The table below lists the maximum shift of a host atom and outward shift of the neighbours of 12 point defects in crystals that contain platinum, all calculated with PET-OMat-S in UPET.

```
crystal,crystal structure,defect,max. shift of a host atom (Å),mean outward shift of neighbours (Å)
PtRu5,P-6m2,"Ru vacancy (site 3 of 3), +1.5% biaxial strain in the (0001) plane, cell of 23 atoms",0.053,-0.03
FeCo2Pt,Pmmm,"Fe-on-Pt antisite, cell of 32 atoms",0.050,-0.03
Ni3PtSi4,Pmc2_1,"Ni-on-Si antisite (site 3 of 4), cell of 32 atoms",0.217,0.04
Zr2PtIr3Si4,P-4m2,"Zr-on-Ir antisite (4-fold site), cell of 40 atoms",0.217,0.22
NiPt,P4/mmm,"Pt vacancy, cell of 31 atoms",0.060,-0.06
Al4CuPtIr2,Pm,"Cu vacancy, cell of 31 atoms",0.062,-0.02
Fe6NiPt,Fm-3m,"Fe-on-Pt antisite, cell of 32 atoms",0.043,-0.04
Al3Pt2,P-3m1,"Al-on-Pt antisite, cell of 30 atoms",0.206,0.06
NbPt2Si3,Pmc2_1,"Pt vacancy (10-fold site), cell of 23 atoms",0.193,-0.07
AlCuPt2,Pmmm,"Al vacancy, +1% biaxial strain in the (100) plane, cell of 31 atoms",0.095,-0.01
Pt8Si5Ge3,Pm,"Pt vacancy (site 1 of 6), cell of 31 atoms",0.292,-0.09
AuPt,R-3m,"Pt vacancy, cell of 31 atoms",0.102,-0.03
```

In this table, the maximum shift of a host atom does not rise or fall in any consistent way with the outward shift of the neighbours. The outward shift of the neighbours spans the range from -0.09 Å for the Pt vacancy in Pt8Si5Ge3 to 0.22 Å for the Zr-on-Ir antisite in Zr2PtIr3Si4.